For 13 films with (10-11) faces, the table gives the band gap, electron affinity and ionisation energy as we calculate them with r2SCAN, using the unnamed code.

\begin{tabular}{lrrrrr}
\hline
crystal & crystal structure & film & band gap (eV) & electron affinity (eV) & ionisation energy (eV) \\
\hline
GeO2(10-11) & P3\_121 & 6.9 Å & 2.3 & 5.718 & 8.0 \\
LiNbO3(10-11) & – & 9 Å, O at the surface & 4.2 & 3.458 & 7.6 \\
ZrGe2O6(10-11) & – & 12 Å, O at the surface & 3.8 & 3.631 & 7.4 \\
ZnGeO3(10-11) & R-3 & 12.4 Å & 2.4 & 4.944 & 7.4 \\
TiZnO3(10-11) & R-3 & 12.5 Å & 3.3 & 3.695 & 7.0 \\
CoAs2O6(10-11) & P-31m & 12.1 Å & 1.6 & 5.141 & 6.8 \\
TiNiO3(10-11) & R-3 & 8.4 Å & 1.6 & 4.563 & 6.1 \\
Hf2CN4(10-11) & P-3m1 & 14.2 Å & 3.0 & 2.761 & 5.7 \\
CaMg2Sb2(10-11) & P-3m1 & 7.1 Å & 1.4 & 3.687 & 5.1 \\
KSbO3(10-11) & R-3 & 18.2 Å & 3.2 & 1.814 & 5.0 \\
Si(10-11) & P6\_3/mmc & 7.3 Å, H-capped & 1.3 & 3.621 & 4.9 \\
CaSnO3(10-11) & R-3 & 4.5 Å & 3.0 & 1.792 & 4.8 \\
SrMg2As2(10-11) & P-3m1 & 13.5 Å & 1.8 & 2.111 & 3.9 \\
\hline
\end{tabular}

The electron affinity is largest for GeO2(10-11), at 5.718 eV, and smallest for CaSnO3(10-11), at 1.792 eV. We see ionisation energy and electron affinity move together in most rows: a crystal with a higher ionisation energy usually has a larger electron affinity. LiNbO3(10-11) and TiNiO3(10-11) go against this tendency. The ionisation energy of LiNbO3(10-11) is higher (7.6 eV against 6.1 eV), yet its electron affinity is smaller (3.458 eV against 4.563 eV). The ionisation energy of CaMg2Sb2(10-11) is 5.1 eV and that of KSbO3(10-11) is 5.0 eV, almost the same, yet the electron affinity differs clearly, 3.687 eV against 1.814 eV. For the remaining crystals the mean electron affinity is 3.264 eV, while for the 3 that contain germanium it is 4.764 eV.